Mean nearest-neighbour distance and density of crystals that contain tantalum, computed values

The mean nearest-neighbour distance and density of the 8 crystals that contain tantalum in the following table are calculated values, obtained with SevenNet-l3i5 as implemented in SevenNet. The mean atomic mass listed in the table is not a result of the calculations but follows directly from the chemical formula.

| crystal | structure | mean nearest-neighbour distance (Å) | mean atomic mass (u) | density (g/cm³) |
|---|---|---|---|---|
| TaNb | CsCl type | 2.8764 | 136.93 | 12.4 |
| HfTaCN | P3m1 | 2.2525 | 96.36 | 13.8 |
| LaScTa2O8 | C222 | 2.0283 | 56.15 | 6.1 |
| TaVTe8 | P422 | 2.8397 | 125.27 | 6.8 |
| SrTaO3 | cubic perovskite | 2.2014 | 63.31 | 7.8 |
| TaWMo2Si8 | Cmm2 | 2.6263 | 65.11 | 7.8 |
| TaW3 | Fm-3m | 2.7840 | 183.12 | 18.3 |
| Ta3NbO10 | Amm2 | 1.8825 | 56.84 | 5.3 |

In general, a higher mean atomic mass goes along with a larger mean nearest-neighbour distance in this set. HfTaCN and TaWMo2Si8 go against this: HfTaCN has the higher mean atomic mass of the two (96.36 u against 65.11 u), yet its mean nearest-neighbour distance is smaller (2.2525 Å against 2.6263 Å). At one end of the range stands TaNb, whose mean nearest-neighbour distance of 2.8764 Å is the largest in the table, and at the other end Ta3NbO10, with 1.8825 Å.